# A table of density, band gap and formation energy for crystals that contain zinc

Let me start with what is in the table: 14 crystals that contain zinc and their density, band gap and formation energy, each value from a SIESTA 5.4.2 calculation with PBEsol.

<table>
<tr><th>crystal</th><th>structure</th><th>density (g/cm³)</th><th>band gap (eV)</th><th>formation energy (eV/atom)</th></tr>
<tr><td>ZnPd</td><td>P4/mmm</td><td>10.5</td><td>0.00</td><td>-0.67</td></tr>
<tr><td>Mn2ZnNi</td><td>P4/mmm</td><td>7.9</td><td>0.00</td><td>0.03</td></tr>
<tr><td>ZnCr2Ni</td><td>P4/mmm</td><td>7.8</td><td>0.00</td><td>0.32</td></tr>
<tr><td>MnZn6</td><td>Cmmm</td><td>7.5</td><td>0.00</td><td>0.08</td></tr>
<tr><td>ZnSe</td><td>rock salt</td><td>6.4</td><td>0.00</td><td>-0.44</td></tr>
<tr><td>ZnCd3HgTe4Se</td><td>C222</td><td>6.3</td><td>0.48</td><td>-0.27</td></tr>
<tr><td>ZnGeAsN</td><td>P3m1</td><td>5.6</td><td>0.00</td><td>0.20</td></tr>
<tr><td>Zn4Te3Se</td><td>R3m</td><td>5.5</td><td>0.72</td><td>-0.34</td></tr>
<tr><td>MgZn2Hg2S5</td><td>Imm2</td><td>5.3</td><td>1.15</td><td>-0.73</td></tr>
<tr><td>Mg2ZnCd2Te5</td><td>R3m</td><td>5.0</td><td>1.22</td><td>-0.47</td></tr>
<tr><td>MgZn2O3</td><td>Imm2</td><td>4.7</td><td>1.54</td><td>-1.93</td></tr>
<tr><td>MgZnSi2O6</td><td>Cm</td><td>4.0</td><td>3.52</td><td>-2.62</td></tr>
<tr><td>K4ZnAs2</td><td>R-3m</td><td>2.5</td><td>0.78</td><td>-0.46</td></tr>
<tr><td>Li4ZnP2</td><td>R-3m</td><td>2.0</td><td>0.72</td><td>-0.49</td></tr>
</table>

Broadly, crystals with a larger band gap have a lower density, though not every pair follows this. One exception is Mg2ZnCd2Te5 against Li4ZnP2: Mg2ZnCd2Te5 has the larger band gap (1.22 eV against 0.72 eV), yet its density is higher, 5.0 g/cm³ against 2.0 g/cm³. If you put MgZn2O3 next to K4ZnAs2, you see the tendency fail again. The band gap of MgZn2O3 is larger (1.54 eV against 0.78 eV), but its density (4.7 g/cm³) is higher than that of K4ZnAs2 (2.5 g/cm³).

Measured band gaps are usually larger than those calculated with PBEsol.